### Table of maximum shift of a host atom and defect formation energy for point defects in crystals that contain sulfur

This table lists maximum shift of a host atom and defect formation energy for 12 point defects in crystals that contain sulfur. All values were calculated with MACE-MPA-0 in MACE 0.3.16.

```
crystal     crystal structure                                                     defect  max. shift of a host atom (Å)  defect formation energy (eV)
Na2Be3S4                P-6m2                           O interstitial, cell of 28 atoms                          1.058                         -2.64
ZnHgSeSO8                  Pm                           H interstitial, cell of 25 atoms                          0.721                         -0.77
Sn4S5                    I4/m                  S vacancy (5-fold site), cell of 35 atoms                          0.298                          0.59
GeSb2Te3S                   –          Sb vacancy (site 2 of 2), sheet, cell of 27 atoms                          0.251                          0.97
Sn2TeS3                  Ima2                  S vacancy (site 2 of 2), cell of 23 atoms                          0.469                          1.09
CdPb2SeS2               P-3m1                          Pb interstitial, cell of 25 atoms                          2.314                          2.25
Mg2Hg3Te4S                 Cm                Mg vacancy (next to 4 Te), cell of 29 atoms                          0.327                          2.25
TaWMoS6                     –  S vacancy (next to 1 Ta and 2 W), sheet, cell of 26 atoms                          0.167                          2.62
NaBiSeS                   R3m                               Bi vacancy, cell of 27 atoms                          0.260                          2.97
Al2CdS4                   I-4                                S vacancy, cell of 34 atoms                          1.098                          3.31
CaLa2S4                 I-42d                          La interstitial, cell of 29 atoms                          2.937                          3.44
ScAgS2                    R3m                               Sc vacancy, cell of 27 atoms                          0.533                          6.80
```

The maximum shift of a host atom ranges from 0.167 Å for the S vacancy in TaWMoS6 to 2.937 Å for the La interstitial in CaLa2S4. The defect formation energy does not follow the maximum shift of a host atom in any clear way here. Only neutral defects are included. The reservoir for exchanged atoms is the pure elements.